Below are 7 crystals of space group P-6m2 that contain carbon. Their density of states near the Fermi level and Fermi velocity were calculated with PBE. The program was CP2K 2026.2. Before these calculations, all structures were relaxed with PBEsol. Note the difference between the columns. The mean atomic mass follows from the formula, not from the calculations.

<table>
<tr><th>crystal</th><th>DOS within 0.2 eV of the Fermi level (states/eV per atom)</th><th>mean atomic mass (u)</th><th>mean Fermi velocity (×10⁵ m/s)</th></tr>
<tr><td>TiWC2</td><td>0.37</td><td>63.9</td><td>6.17</td></tr>
<tr><td>TaVC2</td><td>0.95</td><td>64.0</td><td>2.76</td></tr>
<tr><td>HfNbC2</td><td>0.66</td><td>73.9</td><td>3.13</td></tr>
<tr><td>ZrTaC2</td><td>0.67</td><td>74.0</td><td>3.25</td></tr>
<tr><td>HfNbCN</td><td>0.39</td><td>74.4</td><td>6.05</td></tr>
<tr><td>NbWC2</td><td>0.50</td><td>75.2</td><td>3.73</td></tr>
<tr><td>TaMoC2</td><td>0.50</td><td>75.2</td><td>3.72</td></tr>
</table>

As a rule, a higher Fermi velocity goes with a lower density of states near the Fermi level in this table. Compare ZrTaC2 with HfNbC2. ZrTaC2 has a Fermi velocity of 3.25 ×10⁵ m/s, HfNbC2 one of 3.13 ×10⁵ m/s. Still, ZrTaC2 has a higher density of states near the Fermi level, with 0.67 states/eV per atom against 0.66 states/eV per atom. No crystal in the table has a density of states near the Fermi level above that of TaVC2, which is 0.95 states/eV per atom. No crystal has one below that of TiWC2, which is 0.37 states/eV per atom.